### Calculated substitution energy and maximum gap near the Fermi level for manganese-doped crystals

The table lists substitution energy and maximum gap near the Fermi level for 14 manganese-doped crystals, calculated with PBEsol in Quantum ESPRESSO 7.5.

| crystal | crystal structure | defect | substitution energy (eV) | max. gap near the Fermi level (eV) |
|---|---|---|---|---|
| Sc2SnPbO6 | R3 | Mn-doped, cell of 30 atoms | 5.56 | 0.928 |
| ScAlO3 | R3 | Mn-doped, cell of 40 atoms | 5.07 | 1.309 |
| SrTiO3 | cubic perovskite | Mn-doped, cell of 40 atoms | 4.29 | 1.467 |
| CsLi2Cl3 | Cmcm | Mn-doped, cell of 24 atoms | 4.03 | 1.612 |
| Ga3AlN4 | Pm | Mn-doped, cell of 32 atoms | 3.65 | 0.856 |
| Al3Ga3In2N8 | Pm | Mn-doped, cell of 32 atoms | 3.28 | 0.303 |
| GaN | wurtzite | Mn-doped, cell of 36 atoms | 1.93 | 0.708 |
| CdTe | zinc blende | Mn-doped, cell of 32 atoms | 0.88 | 0.567 |
| ZnGa2O4 | spinel | Mn-doped, cell of 28 atoms | 0.47 | 0.765 |
| MgZnO2 | I-42d | Mn-doped, +0.75% biaxial strain in the (001) plane, cell of 32 atoms | 0.44 | 0.850 |
| Cd5SeS4 | Cm | Mn-doped, cell of 30 atoms | 0.39 | 0.468 |
| MgZn4CdO6 | Pmm2 | Mn-doped, cell of 24 atoms | 0.35 | 0.293 |
| RbCuO | I4/mmm | Mn-doped, cell of 36 atoms | 0.22 | 0.598 |
| Cu2O | Pn-3m | Mn-doped, cell of 24 atoms | 0.11 | 0.297 |

In maximum gap near the Fermi level, the table spans from Mn-doped MgZn4CdO6, at 0.293 eV, up to Mn-doped CsLi2Cl3, at 1.612 eV. In most pairs of crystals, the one with the larger maximum gap near the Fermi level also has the higher substitution energy.

The comparison of Mn-doped MgZnO2 with Mn-doped Al3Ga3In2N8 runs against the tendency: the maximum gap near the Fermi level of Mn-doped MgZnO2 is larger (0.850 eV against 0.303 eV), whereas its substitution energy is lower (0.44 eV against 3.28 eV). Among the 3 crystals that contain cadmium, the maximum gap near the Fermi level averages 0.443 eV. For the remaining crystals, the average is 0.881 eV. The energies listed are those of neutral defects, where atoms are exchanged with the pure elements.